# Calculated transverse speed of sound and band gap of crystals of three elements

Here are 11 crystals of three elements with their transverse speed of sound and band gap, all calculated with PBE+U in VASP 6.6.1.

```
crystal	structure	transverse speed of sound (km/s)	band gap (eV)
K2LiSb	Cmcm	1.86	0.801
LuNiP	half-Heusler	2.28	0.184
GeCO4	F-43m	2.45	2.750
CsMnF3	cubic perovskite	2.48	3.323
TaFeSb	half-Heusler	2.77	0.883
CsMgF3	cubic perovskite	2.79	6.699
VFeSb	half-Heusler	2.80	0.950
NbFeSb	half-Heusler	3.03	0.543
HfSnO3	cubic perovskite	3.20	1.796
TiSnO3	cubic perovskite	3.90	1.502
W2MoO9	Cmmm	4.46	0.375
```

Sorting by transverse speed of sound does not bring the band gap into any clear order in this set. With one element going down a group (VFeSb 2.80 km/s, NbFeSb 3.03 km/s, TaFeSb 2.77 km/s), the transverse speed of sound changes direction along the way.